# Table of density and volume per atom for crystals of two elements

The table lists the density and volume per atom of 10 crystals of two elements, calculated with TPSS in VASP. The mean atomic mass column is obtained from the formula, not from the calculations.

| crystal | structure | mean atomic mass (u) | density (g/cm³) | volume per atom (Å³) |
|---|---|---|---|---|
| BaHg | CsCl type | 168.96 | 7.69 | 36.49 |
| AuSb2 | fluorite | 146.83 | 9.16 | 26.63 |
| GaAs | wurtzite | 72.32 | 5.17 | 23.23 |
| PdTe | WC type | 117.01 | 8.64 | 22.48 |
| ZnS | wurtzite | 48.72 | 4.02 | 20.13 |
| MnPt | P4/mmm | 125.01 | 14.06 | 14.76 |
| EuO2 | fluorite | 61.32 | 7.62 | 13.36 |
| GaN | wurtzite | 41.87 | 6.00 | 11.59 |
| NiO | zinc blende | 37.35 | 5.54 | 11.20 |
| TaN | WC type | 97.48 | 14.86 | 10.89 |

Where the density is higher, the mean atomic mass is mostly higher too. The tendency does not hold for TaN and BaHg. Although TaN has the higher density of the two (14.86 g/cm³, 7.69 g/cm³), its mean atomic mass of 97.48 u is lower than the 168.96 u of BaHg.

The volume per atom of BaHg is 36.49 Å³, compared with 10.89 Å³ for TaN. This larger volume outweighs its heavier atoms, so BaHg is the less dense. The highest density belongs to TaN (14.86 g/cm³) and the lowest to ZnS (4.02 g/cm³).